This section looks at 11 films that contain iridium. For each of them, the surface energy and mean nearest-neighbour distance were calculated with SevenNet-0, using SevenNet 0.13.0.

| crystal | crystal structure | film | surface energy (J/m²) | mean nearest-neighbour distance (Å) |
|---|---|---|---|---|
| IrMoO5(010) | Amm2 | 9.9 Å | 0.429 | 1.901 |
| RhIrO4(100) | Cmmm | 6.4 Å | 1.000 | 1.937 |
| IrRuO4(010) | Cmmm | 9.5 Å | 0.997 | 1.941 |
| IrO2(100) | rutile | 11.2 Å | 1.136 | 1.956 |
| NiIrSi2(110) | Pmc2_1 | 8.7 Å | 0.981 | 2.326 |
| PtIrSi2(001) | P2_1/m | 6.0 Å | 0.753 | 2.390 |
| PtIrGe2(100) | Pmn2_1 | 7.4 Å | 0.989 | 2.427 |
| IrAs2(001) | P2_1/c | 11.4 Å | 0.877 | 2.440 |
| HfIrSi2(100) | Pmn2_1 | 4.0 Å | 1.044 | 2.499 |
| LaIrSi3(100) | I4mm | 6.4 Å | 1.062 | 2.536 |
| IrTe2(10-10) | CdI2 type | 10.2 Å | 0.367 | 2.630 |

Among these crystals, the surface energy is highest for IrO2(100) (1.136 J/m²) and lowest for IrTe2(10-10) (0.367 J/m²). Comparing the mean nearest-neighbour distance with the surface energy does not show a clear pattern in this table.